VASP was used to calculate the distance to the site's neighbours and change in volume per atom of 11 cadmium-doped crystals with PBEsol, and the results were entered in the table.

```
crystal     crystal structure                      defect  mean distance to neighbours (Å)  change in volume (%)
Li                       R-3m  Cd-doped, cell of 48 atoms                           2.9653                -1.357
Mg3Ag13                  P4mm  Cd-doped, cell of 32 atoms                           2.9188                 0.659
Ta6AgAu                  Pm-3  Cd-doped, cell of 32 atoms                           2.9167                 0.409
SnSbPS6                    R3  Cd-doped, cell of 36 atoms                           2.6940                -0.587
MnAl                CsCl type  Cd-doped, cell of 32 atoms                           2.6042                 1.859
Al2InP3                 I-4m2  Cd-doped, cell of 30 atoms                           2.5173                -0.188
AlInO3                    R32  Cd-doped, cell of 40 atoms                           2.2676                 0.362
GaIn3N4                    Pm  Cd-doped, cell of 32 atoms                           2.2487                 2.012
Al2Ga4P3N3               P3m1  Cd-doped, cell of 36 atoms                           2.2087                 0.515
Ga2InCuO4               P-6m2  Cd-doped, cell of 32 atoms                           2.2001                 3.288
AlInCu2O4               P-3m1  Cd-doped, cell of 32 atoms                           2.1085                 2.044
```

Crystals with a larger distance to the site's neighbours tended to have a smaller change in volume per atom. The tendency did not hold for Cd-doped Mg3Ag13 and Cd-doped Al2InP3. With a larger distance to the site's neighbours (2.9188 Å against 2.5173 Å), Cd-doped Mg3Ag13 nevertheless had the larger change in volume per atom of the two (0.659 % against -0.188 %). Averaged over the 5 crystals that contain indium, the distance to the site's neighbours was 2.2684 Å, and over the rest 2.7180 Å.